### Calculated band gap and effective hole mass of crystals that contain sodium

For this screening we calculated the band gap and effective hole mass of 8 crystals that contain sodium using LDA as implemented in Elk 10.4.9, and the results are collected in the table. All calculations start from structures relaxed earlier with PBEsol. The mean atomic mass listed for each crystal is fixed by its formula and is not an outcome of the calculations. With LDA, calculated band gaps tend to come out smaller than measured values.

| crystal | structure | band gap (eV) | mean atomic mass (u) | hole mass (mₑ) |
|---|---|---|---|---|
| NaHfCuN2 | P-4m2 | 0.413 | 58.6 | 1.4 |
| KNaTe | P4/nmm | 1.827 | 63.2 | 0.6 |
| Na3BrO | Pm-3m | 1.847 | 33.0 | 1.3 |
| Na6BrClO2 | Fm-3m | 1.926 | 28.5 | 1.4 |
| Na3ClO | Pm-3m | 2.002 | 24.1 | 1.5 |
| NaI | rock salt | 3.432 | 74.9 | 0.7 |
| NaH | rock salt | 3.446 | 12.0 | 1.4 |
| Na2HCl | R-3m | 3.720 | 20.6 | 2.0 |

There is a general tendency for a higher mean atomic mass to come with a smaller effective hole mass, with some exceptions. Compare Na3ClO with NaH: the mean atomic mass is higher for Na3ClO (24.1 u against 12.0 u), while the effective hole mass is larger (1.5 mₑ against 1.4 mₑ). Of all the crystals, 3 contain chlorine. Their mean effective hole mass is 1.6 mₑ, against 1.1 mₑ for the remaining ones. Na2HCl stands out with the largest effective hole mass in the table (2.0 mₑ), and KNaTe has the smallest effective hole mass (0.6 mₑ).